**Calculated change in volume per atom, distance to the site's neighbours and maximum gap near the Fermi level for point defects in crystals that contain silicon**

Using VASP with r2SCAN, we obtained the change in volume per atom, distance to the site's neighbours and maximum gap near the Fermi level of 7 point defects in crystals that contain silicon, listed in the table below.

```
crystal  crystal structure                      defect  change in volume (%)  mean distance to neighbours (Å)  max. gap near the Fermi level (eV)
Si3Ge                 P3m1  Sb-doped, cell of 36 atoms                 1.433                           2.5805                               0.458
SiO2                    C2                     6.25% N                 1.360                           1.6798                               3.996
SiPbC2                P3m1  Al-doped, cell of 36 atoms                 0.618                           2.0940                               0.488
ZnSiO3                 R3m  Ga-doped, cell of 35 atoms                -0.750                           1.9951                               1.137
Si4PbC5                I-4                       20% N                -0.890                           1.9491                               2.551
Si2GeSn                R3m  As-doped, cell of 28 atoms                -0.939                           2.4364                               0.468
Si                P6_3/mmc   B-doped, cell of 36 atoms                -2.539                           2.0774                               0.548
```

Ordering the crystals by distance to the site's neighbours gives precisely the opposite sequence to ordering them by maximum gap near the Fermi level.